The table below lists the minimum direct gap and surface energy of 11 films with (100) faces, all calculated with PBE in GPAW 26.7.0.

| crystal | crystal structure | film | minimum direct gap (eV) | surface energy (J/m²) |
|---|---|---|---|---|
| GaCuS2(100) | Pmn2_1 | 3.8 Å | 1.1 | 0.248 |
| AlCuH4(100) | Cmmm | 5.9 Å | 0.8 | 0.740 |
| Bi2SeO2(100) | I4/mmm | 3.9 Å | 1.5 | 0.292 |
| Al3Ga2As5(100) | Imm2 | 8.1 Å | 1.2 | 0.653 |
| NaCuO2(100) | C2/m | 11.5 Å | 0.8 | 0.229 |
| AlIn2AsP2(100) | Imm2 | 4.2 Å | 2.0 | 0.497 |
| GeSnO4(100) | P-42_1m | 9.3 Å | 1.5 | 0.887 |
| Na3PSe4(100) | P-42_1c | 14.7 Å | 1.4 | 0.214 |
| SrZnPF(100) | P4/nmm | 8.1 Å | 1.3 | 0.668 |
| K2S3(100) | Cmc2_1 | 11.0 Å | 1.4 | 0.227 |
| Te5Se(100) | C2 | 11.7 Å | 0.6 | 0.362 |

If we compare the surface energy with the minimum direct gap, no clear pattern emerges from these crystals. Although the surface energy of NaCuO2(100) (0.229 J/m²) is close to that of K2S3(100) (0.227 J/m²), the two crystals differ clearly in minimum direct gap, with 0.8 eV and 1.4 eV. Among the crystals, 3 contain copper. Their mean minimum direct gap is 0.9 eV, against 1.4 eV for the others. The minimum direct gap ranges from 0.6 eV for Te5Se(100) up to 2.0 eV for AlIn2AsP2(100).